This table gives calculated values of the change in volume per atom, substitution energy, density of states near the Fermi level and distance to the site's neighbours for 9 nitrogen-doped crystals. The calculations used r2SCAN and were carried out in the unnamed plane-wave code.

```
crystal	crystal structure	defect	change in volume (%)	substitution energy (eV)	DOS within 0.4 eV of the Fermi level (states/eV per atom)	mean distance to neighbours (Å)
V5S4	I4/m	N-doped, cell of 27 atoms	-2.148	1.097	0.60	2.150
Hf8C5	R-3m	N-doped, cell of 26 atoms	-0.824	-1.912	0.35	2.298
Ti2AlC	P6_3/mmc	N-doped, cell of 32 atoms	-0.723	-2.031	0.37	2.086
Ti3AlC	Pm-3m	N-doped, cell of 35 atoms	-0.588	-1.723	0.66	2.065
TaNb2SiC4	P3m1	N-doped, cell of 32 atoms	-0.521	-1.758	0.40	2.020
Nb2Si3C5	P3m1	N-doped, cell of 40 atoms	-0.425	-1.887	0.31	1.976
HfWGeC	R3m	N-doped, cell of 28 atoms	-0.221	-0.403	0.34	2.227
CaCu2O3	Pmmn	N-doped, cell of 48 atoms	0.271	4.072	0.27	1.824
RuO2	P4_2/mnm	N-doped, cell of 24 atoms	0.365	2.571	0.57	1.887
```

The distance to the site's neighbours and the change in volume per atom vary largely in opposite directions: a larger distance to the site's neighbours usually coincides with a smaller change in volume per atom. A counterexample is provided by N-doped HfWGeC and N-doped Ti3AlC. With a distance to the site's neighbours of 2.227 Å, N-doped HfWGeC exceeds the 2.065 Å of N-doped Ti3AlC in this respect, yet its change in volume per atom is larger: −0.221 %, as opposed to −0.588 % for N-doped Ti3AlC. Taken as a group, the 6 crystals that contain carbon reach a mean distance to the site's neighbours of 2.112 Å. The mean for the rest of the table is 1.954 Å. Among the crystals in the table, N-doped Hf8C5 has the largest distance to the site's neighbours, at 2.298 Å, and N-doped CaCu2O3 has the smallest distance to the site's neighbours, at 1.824 Å. Only neutral defects are considered, and the energies assume that atoms are exchanged with the pure elements.